This table gives the band gap, effective hole mass and mean nearest-neighbour distance of 15 crystals of space group Cmm2. The values are results of calculations with r2SCAN in VASP.

```
crystal         band gap (eV)  hole mass (mₑ)  mean nearest-neighbour distance (Å)
Ta2MoO8                 1.584             2.4                                1.879
ZrHf2SiO8               3.195             2.2                                1.917
Zr2HfTiO8               3.002             2.1                                2.023
V2MoO8                  1.111             1.9                                1.729
Hf2TaIrO8               1.106             1.8                                2.015
ZrGeSn2O8               2.583             1.6                                1.972
HfGeSn2O8               2.568             1.6                                1.970
TiGeSn2O8               2.355             1.5                                1.946
Ti4PdPt3Si2Sn2          0.910             0.8                                2.584
NbCu3Se2S2              1.633             0.7                                2.352
VCu3Se2S2               1.040             0.6                                2.267
Sr2Ca2As2O              1.589             0.4                                2.651
Zn2BeCdTe2Se2           1.667             0.3                                2.441
MgZn2CdTe2Se2           1.440             0.3                                2.572
Zn3CdTe2Se2             1.231             0.3                                2.551
```

On the whole, the mean nearest-neighbour distance is smaller where the effective hole mass is larger. This is a tendency, not a law. Zr2HfTiO8 is an exception. Its effective hole mass is larger than that of TiGeSn2O8 (2.1 mₑ against 1.5 mₑ). Yet its mean nearest-neighbour distance, 2.023 Å, is larger than that of TiGeSn2O8, 1.946 Å. Of the crystals listed, 9 contain oxygen. Their mean effective hole mass is 1.7 mₑ. The mean for the remainder is 0.5 mₑ.